Calculated formation energy, volume per atom and density of crystals that contain titanium

The table below lists the formation energy, volume per atom and density of 7 crystals that contain titanium, as calculated with r2SCAN+rVV10 in the unnamed code.

```
crystal             formation energy (eV/atom)  volume per atom (Å³)  density (g/cm³)
Sr2ZrTiO6 (Fm-3m)                      -3.5678                12.936              5.3
Hf2TiC3 (I4/mmm)                       -1.0731                11.714             10.4
TiIrSi (P-62m)                         -1.0416                14.335             10.4
TiNiSi (P-62m)                         -0.8425                12.860              5.8
TiIr3 (Cu3Au type)                     -0.7780                14.157             18.3
TiNbSi (P-62m)                         -0.7424                15.745              5.9
Ti2In5 (P4/mbm)                        -0.2568                21.180              7.5
```

- Of the crystals in the table, Ti2In5 has the largest volume per atom, at 21.180 Å³, and Hf2TiC3 the smallest volume per atom, at 11.714 Å³.
- In general, a larger volume per atom goes along with a higher formation energy in these crystals, with some exceptions.
- A counterexample appears with Sr2ZrTiO6 and Hf2TiC3: with 12.936 Å³ against 11.714 Å³, Sr2ZrTiO6 has the larger volume per atom, and still its formation energy is lower, at -3.5678 eV/atom compared with -1.0731 eV/atom.
- A similar volume per atom, 12.936 Å³ for Sr2ZrTiO6 and 12.860 Å³ for TiNiSi, does not lead to a similar formation energy here: the values are -3.5678 eV/atom and -0.8425 eV/atom.